Below are 11 films that contain sulfur. For each, minimum direct gap, electron affinity, surface energy and mean nearest-neighbour distance were calculated with PBE, using VASP.

| crystal | crystal structure | film | minimum direct gap (eV) | electron affinity (eV) | surface energy (J/m²) | mean nearest-neighbour distance (Å) |
|---|---|---|---|---|---|---|
| Cu3AuSO(11-20) | R3m | 9.8 Å | 0.83 | 4.37 | 0.405 | 2.0053 |
| NaS(10-10) | P-62m | 4.4 Å | 1.56 | 2.36 | 0.388 | 2.4342 |
| Na4SnS4(001) | P-42_1c | 14.0 Å | 2.03 | 3.85 | 0.352 | 2.5961 |
| HfTiS4(010) | Pc | 11.9 Å | 0.46 | 5.44 | 0.341 | 2.3980 |
| MoSBr(001) | F-43m | 15.1 Å | 0.53 | 4.42 | 0.246 | 2.4792 |
| Cd4HgS5(11-20) | R3m | 4.2 Å | 1.87 | 4.03 | 0.244 | 2.4830 |
| ZnAlInS4(11-20) | R3m | 4.0 Å | 1.67 | 4.23 | 0.226 | 2.3500 |
| Pb2TeS(11-20) | R-3m | 8.9 Å | 1.29 | 3.53 | 0.214 | 2.8425 |
| BaSnS2(010) | P2_1/c | 12.5 Å | 1.87 | 2.06 | 0.188 | 2.7250 |
| Pb2SeS(110) | P4/mmm | 12.2 Å | 1.18 | 3.29 | 0.151 | 2.8053 |
| GaAuTeS(11-20) | R3m | 8.5 Å | 1.13 | 4.15 | 0.074 | 2.3901 |

Sorted by electron affinity, the crystals show a mostly falling minimum direct gap. A crystal with a larger electron affinity usually has a smaller minimum direct gap. Compare Na4SnS4(001) and NaS(10-10). For Na4SnS4(001), the electron affinity is 3.85 eV, for NaS(10-10) it is 2.36 eV. So the electron affinity of Na4SnS4(001) is larger. But the minimum direct gap of Na4SnS4(001), 2.03 eV, is larger than that of NaS(10-10), 1.56 eV. The minimum direct gap is largest for Na4SnS4(001) (2.03 eV) and smallest for HfTiS4(010) (0.46 eV).